The cohesive energies of crystals that contain fluorine as calculated

Using the unnamed code with PBE, the cohesive energies were calculated for 6 crystals that contain fluorine, and the table below presents them side by side. The column for mean atomic mass stands apart from the rest, because it is determined by the formula rather than obtained from the calculations.

```
crystal         structure  mean atomic mass (u)  cohesive energy (eV/atom)
HgF2             fluorite                    80                       2.22
CsCdF3   cubic perovskite                    60                       3.43
RbCdF3   cubic perovskite                    51                       3.44
CsCaF3   cubic perovskite                    46                       4.68
SiF4                I-43m                    21                       4.99
BaF2             P6_3/mmc                    58                       5.16
```

- On the whole, the cohesive energy and the mean atomic mass move in opposite directions: where the cohesive energy is higher, the mean atomic mass is mostly lower, with some exceptions.
- BaF2 and CsCaF3 run against this tendency. BaF2 has the higher cohesive energy (5.16 eV/atom against 4.68 eV/atom), while its mean atomic mass of 58 u is higher than the 46 u of CsCaF3.
- The two ends of the table in cohesive energy are BaF2, with 5.16 eV/atom, and HgF2, with 2.22 eV/atom, the former having the highest cohesive energy and the latter the lowest cohesive energy.